### Table of Poisson's ratio and elastic constant C33 for crystals of three elements

I ran GFN1-xTB calculations in tblite 0.8.0 for 17 crystals of three elements, and the table collects the resulting Poisson's ratio and elastic constant C33.

```
crystal           Poisson's ratio  C33 (GPa)
Ga3InAs4 (P-4m2)           0.3283         84
B2PN (I-42d)               0.1707        443
Ga5BAs6 (P3m1)             0.3089        131
Al4AsP3 (I-42m)            0.2792        101
Al2AsP (I-42d)             0.2888         97
Si4PbC5 (I-4m2)            0.2380        283
In2AsP (P-4m2)             0.3614         77
AlB5P6 (P-6m2)             0.3325         19
Ga4InAs5 (I-4)             0.3043         86
ZrSi5N8 (I-4)              0.3613        242
Si2Ge5Sn3 (R3m)            0.3254        119
Ga3AlAs4 (P-4m2)           0.2819         76
Co3RhSi4 (R3)              0.3361        245
Al5InP6 (P3m1)             0.3039        132
Al5As2P3 (I-4m2)           0.2861         98
AlGa5As6 (P3m1)            0.2610         86
NbMoS4 (R3m)               0.3346         92
```

The highest Poisson's ratio in the table belongs to In2AsP (0.3614), and the lowest to B2PN (0.1707). I could not see any consistent connection between the Poisson's ratios and the elastic constants C33 in this set. The Poisson's ratio is almost identical for AlB5P6 (0.3325) and Co3RhSi4 (0.3361), while the elastic constant C33 is quite different: 19 GPa against 245 GPa.